The 8 crystals of the WC type that contain carbon in the following table are characterised by their formation energy and lattice parameter a, each value being the result of a calculation with r2SCAN in VASP 6.6.1.

| crystal | formation energy (eV/atom) | a (Å) |
|---|---|---|
| SnC | 1.64 | 3.3203 |
| ZrC | -0.32 | 3.2734 |
| NbC | -0.26 | 3.0571 |
| TaC | -0.28 | 3.0505 |
| GeC | 1.65 | 3.0484 |
| TiC | -0.32 | 3.0432 |
| MoC | -0.21 | 2.9145 |
| SiC | 1.12 | 2.8489 |

Among these crystals the lattice parameter a is largest for SnC, at 3.3203 Å, and smallest for SiC, at 2.8489 Å. If one sets the lattice parameter a against the formation energy, no consistent pattern emerges for these crystals. Where a single element is replaced by the next one down its group, the lattice parameter a rises each time, as the series SiC 2.8489 Å, GeC 3.0484 Å, SnC 3.3203 Å shows.